Point defects in crystals that contain germanium: maximum gap near the Fermi level and change in volume per atom

Each row is one of 16 point defects in crystals that contain germanium, and the columns give its maximum gap near the Fermi level and change in volume per atom as calculated with PBEsol using Quantum ESPRESSO.

```
crystal     crystal structure                      defect  max. gap near the Fermi level (eV)  change in volume (%)
Si3Ge3N8                   R3  Se-doped, cell of 28 atoms                                1.46                 6.510
Si3GeO8                  Cmmm                    8.33% Sb                                2.58                 4.300
GeO2                   P3_221                    11.1% Bi                                1.94                 5.329
Si5GeN8                   I-4   S-doped, cell of 28 atoms                                1.57                 4.721
Si2Ge                    P3m1  Al-doped, cell of 24 atoms                                0.34                 1.106
TiGeO4                   Cmmm                      25% In                                1.57                 4.308
In2Ge2O7                 C2/m  Ga-doped, cell of 33 atoms                                1.86                 0.565
SiGeN2O                  P2_1                     16.7% B                                3.48                −2.541
Zn2SiGeN4                  Pc                     12.5% S                                1.77                 8.948
Cd4SiGeO8                P3m1                     6.25% F                                0.79                 2.578
SiGe5N8                   I-4                     12.5% S                                0.76                 9.462
Si2GeN4                    Pm  Se-doped, cell of 28 atoms                                2.11                 5.035
Si4GeC5                  P3m1  Al-doped, cell of 40 atoms                                1.13                 0.016
Si2Ge3SnN8               Imm2  Al-doped, cell of 28 atoms                                2.16                 1.142
MgGeO3                     Cm                    16.7% Cu                                0.34                −0.454
Cu2GeO4              I4_1/amd  Li-doped, cell of 28 atoms                                0.66                −2.596
```

There is no clear tendency between change in volume per atom and maximum gap near the Fermi level among these crystals. Among these crystals, Li-doped Cu2GeO4 has the smallest change in volume per atom (−2.596 %) and SiGe5N8 with 12.5% S the largest (9.462 %).